## Crystals that contain oxygen: longitudinal speed of sound, elastic constant C33 and band gap

What follows is a table of longitudinal speed of sound, elastic constant C33 and band gap for 15 crystals that contain oxygen, computed with LDA in CP2K.

```
crystal,structure,longitudinal speed of sound (km/s),C33 (GPa),band gap (eV)
BSbO4,I-4,3.99,53,2.750
MgGeO3,R-3,8.05,306,4.119
MgTiO3,R-3,8.82,281,3.646
CdBiO3,R3,4.37,121,0.724
MgO,wurtzite,8.02,128,3.228
ZrGeO4,I-4m2,7.15,273,3.283
Ga2InBiO6,P-3m1,5.94,269,0.829
Ca3MgO4,P4/mmm,8.46,259,3.640
ScAlO3,R3c,8.99,254,4.731
CdO,wurtzite,4.40,109,0.000
KSbO3,R-3,5.27,100,2.707
CuO,wurtzite,5.60,306,0.000
Cd2BiSbO6,R3,4.69,131,1.535
SiO2,R32,6.44,226,7.236
BAsO4,I-4,5.48,116,4.919
```

By and large, the longitudinal speed of sound is higher for crystals whose elastic constant C33 is higher. An exception shows up with CuO, whose elastic constant C33 of 306 GPa is higher than that of ScAlO3 (254 GPa). Its longitudinal speed of sound, 5.60 km/s, is nonetheless lower than the 8.99 km/s of ScAlO3.

CdBiO3 and KSbO3 break the pattern as well. The elastic constant C33 of CdBiO3 is higher, at 121 GPa compared with 100 GPa, but its longitudinal speed of sound (4.37 km/s) is lower than that of KSbO3 (5.27 km/s). The 3 crystals that contain antimony have a mean elastic constant C33 of 95 GPa, the others one of 221 GPa.